This table contains calculated values of surface energy and band gap for 14 films that contain mercury. All calculations were done in VASP 6.6.1 using PBEsol.

```
crystal            crystal structure    film  surface energy (J/m²)  band gap (eV)
Hg2PBr(11-20)                    R3m   4.3 Å                   0.08           1.92
Be2CdHgS4(11-20)                P3m1   7.5 Å                   0.14           1.84
CdHgTeSe(11-20)                 P3m1   8.9 Å                   0.17           1.00
Hg6Te5Se(010)                     Cm  20.5 Å                   0.19           0.00
Hg5Te3Se2(11-20)                 R3m   6.8 Å                   0.19           0.68
ZnHg4Se5(11-20)                  R3m   6.4 Å                   0.23           0.85
Mg3HgTe2S2(11-20)               P3m1   8.6 Å                   0.27           1.83
CdHgS2(11-20)                    R3m   8.3 Å                   0.32           1.13
Mg2ZnHgSe4(010)                   Cm  10.5 Å                   0.34           1.66
CaHgSb(10-10)                  P-62m  13.8 Å                   0.36           0.00
BaSrHgAs2(11-20)                P3m1   4.6 Å                   0.51           0.74
Tl2HgSiTe4(001)                I-42m  10.5 Å                   0.52           0.00
HgP2(11-20)                 P6_3/mmc   6.6 Å                   0.61           0.00
HgPtSn(110)             half-Heusler  11.3 Å                   0.84           0.00
```

The highest surface energy in the table is that of HgPtSn(110), 0.84 J/m², and the lowest is that of Hg2PBr(11-20), 0.08 J/m². A higher surface energy usually goes together with a smaller band gap in this table. One exception is Mg2ZnHgSe4(010). Its surface energy is higher than that of Hg6Te5Se(010) (0.34 J/m² against 0.19 J/m²), but its band gap, 1.66 eV, is larger than that of Hg6Te5Se(010), 0.00 eV. CdHgS2(11-20) and Hg5Te3Se2(11-20) form another exception. Although CdHgS2(11-20) has a higher surface energy than Hg5Te3Se2(11-20) (0.32 J/m² and 0.19 J/m²), the band gap of CdHgS2(11-20) (1.13 eV) is larger than that of Hg5Te3Se2(11-20) (0.68 eV).